A table of substitution energy, change in volume per atom and distance to the site's neighbours for aluminium-doped crystals

Here we look at 7 aluminium-doped crystals. For each one, the table gives the substitution energy, change in volume per atom and distance to the site's neighbours as calculated with MACE-MPA-0 using MACE 0.3.16.

\begin{tabular}{lrrrrr}
\hline
crystal & crystal structure & defect & substitution energy (eV) & change in volume (\%) & mean distance to neighbours (Å) \\
\hline
InTe & I4/mcm & Al-doped, cell of 32 atoms & -0.3 & -0.537 & 2.6794 \\
InP & rock salt & Al-doped, cell of 32 atoms & -0.6 & -1.451 & 2.5835 \\
Sn2PbC3 & P3m1 & Al-doped, cell of 24 atoms & -0.8 & -1.720 & 2.0863 \\
Si2GeC & Pmn2\_1 & Al-doped, cell of 32 atoms & -0.6 & 0.290 & 1.9772 \\
C & diamond & Al-doped, cell of 32 atoms & 5.4 & 4.351 & 1.8161 \\
Y2Si2O7 & P2\_1/m & Al-doped, cell of 44 atoms & 1.4 & 0.826 & 1.7621 \\
Si3GeO8 & P1 & Al-doped, cell of 24 atoms & 1.4 & 4.057 & 1.7518 \\
\hline
\end{tabular}

Among these crystals, Al-doped C has the highest substitution energy (5.4 eV). The lowest value, -0.8 eV, is found for Al-doped Sn2PbC3. As a general pattern, the substitution energy tends to be higher where the change in volume per atom is larger. Some crystals may not follow it. Exceptions do occur, such as Al-doped Si2GeC compared with Al-doped InTe. With 0.290 % against -0.537 %, Al-doped Si2GeC has the larger change in volume per atom, but its substitution energy (-0.6 eV) is lower than that of Al-doped InTe (-0.3 eV). Here every defect is neutral, and the energies assume that atoms are exchanged with the pure elements.